Calculated density and volume per atom of crystals that contain copper

Below, the density and volume per atom are listed for 19 crystals that contain copper. These values were obtained from calculations with PET-MAD-S 1.6 in UPET. The mean atomic mass is not a result of the calculations but follows directly from the formula.

\begin{tabular}{lrrrr}
\hline
crystal & structure & density (g/cm³) & mean atomic mass (u) & volume per atom (Å³) \\
\hline
GaCuTeS & R3m & 5.32 & 73.23 & 22.87 \\
Al2CuAgTe4 & Ama2 & 5.21 & 91.97 & 29.29 \\
Cu3Ge & Cu3Au type & 8.82 & 65.82 & 12.39 \\
Cu2ZnSnS4 & I-4 & 4.59 & 54.93 & 19.88 \\
Cu2HgGeTe4 & Ama2 & 6.51 & 113.84 & 29.04 \\
ZrAl4Cu & Cmme & 4.22 & 43.78 & 17.23 \\
CuAuSb2 & P-3m1 & 9.77 & 126.01 & 21.43 \\
CuAuPd2Sn2 & P-3m1 & 11.43 & 118.46 & 17.20 \\
CuSbC2O6 & R-3 & 4.52 & 30.53 & 11.22 \\
AlCu & P2\_1/m & 5.57 & 45.26 & 13.49 \\
CuAg2AsS4 & I-4 & 4.76 & 60.31 & 21.05 \\
Ni3Cu3Sn2 & Pm & 9.54 & 75.52 & 13.14 \\
LiCuIBr & R3m & 4.37 & 69.32 & 26.35 \\
CuAu4 & R-3m & 16.93 & 170.29 & 16.70 \\
Rb3CuO2 & P2\_1/c & 4.14 & 58.66 & 23.54 \\
ZrHfCu & I4mm & 9.77 & 111.09 & 18.88 \\
Cu3BiAs2P & P-6m2 & 5.64 & 82.92 & 24.40 \\
Zn2Cu3Pd & P-3m1 & 9.34 & 71.30 & 12.68 \\
AlCuAs2P2 & C2 & 4.35 & 50.39 & 19.23 \\
\hline
\end{tabular}

Of all crystals listed, CuAu4 has the highest density, at 16.93 g/cm³, and Rb3CuO2 the lowest, at 4.14 g/cm³. A tendency can be seen for the density to be higher where the mean atomic mass is higher. This does not hold for LiCuIBr and AlCu. The mean atomic mass of LiCuIBr is higher (69.32 u against 45.26 u), but its density is lower, at 4.37 g/cm³ against 5.57 g/cm³. The atoms of LiCuIBr occupy more room than those of AlCu (26.35 Å³ against 13.49 Å³ per atom). As density is the mean atomic mass over the volume per atom, this is why LiCuIBr is the less dense crystal even though its atoms are heavier. The 3 crystals that contain gold have a mean density of 12.71 g/cm³, and the others one of 6.04 g/cm³.

It cannot be concluded from these calculations that all of the crystals can be made. Some of them have so far existed only on paper.